We calculated the band gap on the k-point mesh, formation energy and maximum atomic spin moment of 9 crystals that contain cadmium with PBE+U, using VASP. The results are shown in the table below. A gap below 0.1 eV counts as zero.

| crystal | gap on the k-point mesh (eV) | formation energy (eV/atom) | max. spin moment of an atom (μB) |
|---|---|---|---|
| Cs4Mn3CdF12 (R-3m) | 3.0 | −2.935 | 4.7 |
| K4CdFe3F12 (R-3m) | 2.5 | −2.744 | 3.8 |
| Eu2CdAs2 (Cmc2_1) | 0.2 | −0.962 | 6.7 |
| V2CdP4O14 (P-1) | 2.0 | −2.613 | 1.9 |
| CdFeSi2O6 (C2/c) | 1.8 | −2.554 | 3.8 |
| Cd2FeGeO5 (P4/nmm) | 0.3 | −1.682 | 3.7 |
| LiVCdO4 (P4_322) | 2.0 | −2.109 | 0.0 |
| Ca2Cr3CdO9 (P2_1/m) | 0.0 | −2.297 | 2.3 |
| Sr3V4CdO12 (P4/mmm) | 0.3 | −2.646 | 1.0 |

Of all the crystals in the table, Eu2CdAs2 has the highest formation energy, at −0.962 eV/atom, and Cs4Mn3CdF12 has the lowest formation energy, at −2.935 eV/atom. As a rule, crystals with a larger band gap on the k-point mesh have a lower formation energy, though the rule does not hold in every case. LiVCdO4 does not follow this pattern. Its band gap on the k-point mesh of 2.0 eV is larger than the 0.3 eV of Sr3V4CdO12, yet its formation energy, −2.109 eV/atom, is higher than that of Sr3V4CdO12 (−2.646 eV/atom).